**Results for crystals that contain zinc: band gap and effective electron mass**

Calculated with PBEsol in VASP, the band gap and effective electron mass of 12 crystals that contain zinc are collected in the table below.

| crystal | structure | band gap (eV) | electron mass (mₑ) |
|---|---|---|---|
| Zn3Hg2S5 | R3m | 0.31 | 0.074 |
| ZnCd2CuGe2O8 | Pm | 0.36 | 3.219 |
| Zn3MoN4 | Pmc2_1 | 0.47 | 0.852 |
| Zn7Se6S | Imm2 | 1.28 | 0.102 |
| MgZn2CdSe2S2 | Cm | 1.55 | 0.139 |
| LiZnPSe4 | I-4 | 1.57 | 0.991 |
| CaZn2O3 | C2 | 1.64 | 0.297 |
| Zn4SiGeO8 | I-4 | 2.29 | 0.287 |
| Mg2Zn2SiGeO8 | Imm2 | 2.43 | 0.300 |
| Mg3ZnSeS3 | Pmm2 | 2.52 | 0.217 |
| MgHf4ZnO10 | Amm2 | 4.36 | 0.516 |
| Li6ZnCl8 | Fm-3m | 4.42 | 0.481 |

Effective electron mass ranges from 0.074 mₑ for Zn3Hg2S5 to 3.219 mₑ for ZnCd2CuGe2O8. There is no clear link between effective electron mass and band gap among these crystals. Of the crystals in the table, 3 contain germanium. Their mean effective electron mass is 1.269 mₑ, while the remaining ones average 0.408 mₑ.